**Table of formation energy, mean nearest-neighbour distance and density for crystals that contain niobium**

The formation energy, mean nearest-neighbour distance and density given here for 10 crystals that contain niobium came from r2SCAN+SOC calculations run in the unnamed code. Unlike the other columns, the mean atomic mass came directly from the formula of each crystal.

```
crystal            formation energy (eV/atom)  mean nearest-neighbour distance (Å)  mean atomic mass (u)  density (g/cm³)
TaNbN2 (Pmma)                         -1.2762                                 2.21                  75.5           11.801
Ta2Nb2CN3 (P3m1)                      -0.9798                                 2.23                  75.2           11.327
NbMoN2 (P6_3/mmc)                     -0.8872                                 2.20                  54.2            8.640
TaNbP2 (P4/mmm)                       -0.5940                                 2.52                  84.0            8.639
Nb5MoN6 (P-6m2)                       -1.1222                                 2.19                  53.7            8.451
ZrNb3N4 (Pmm2)                        -1.4347                                 2.21                  53.2            8.059
NbCu (NiAs type)                       0.5601                                 2.47                  78.2            7.961
NbV2C (Cmcm)                          -0.4527                                 2.25                  51.7            7.250
Nb4V2C3 (P-3m1)                       -0.5575                                 2.13                  56.6            7.199
NbSiC (P4/nmm)                        -0.1136                                 1.96                  44.3            6.188
```

The formation energy was highest for NbCu and lowest for ZrNb3N4, with values of 0.5601 eV/atom and -1.4347 eV/atom. In most pairs of crystals, the one with the higher formation energy had the lower density. Not every pair followed it. Ta2Nb2CN3 had a higher formation energy than ZrNb3N4 (-0.9798 eV/atom against -1.4347 eV/atom), but a density of 11.327 g/cm³, which was higher than the 8.059 g/cm³ of ZrNb3N4. Averaged over the 5 crystals that contain nitrogen, the formation energy was -1.1400 eV/atom. For the remaining crystals the mean was -0.2315 eV/atom.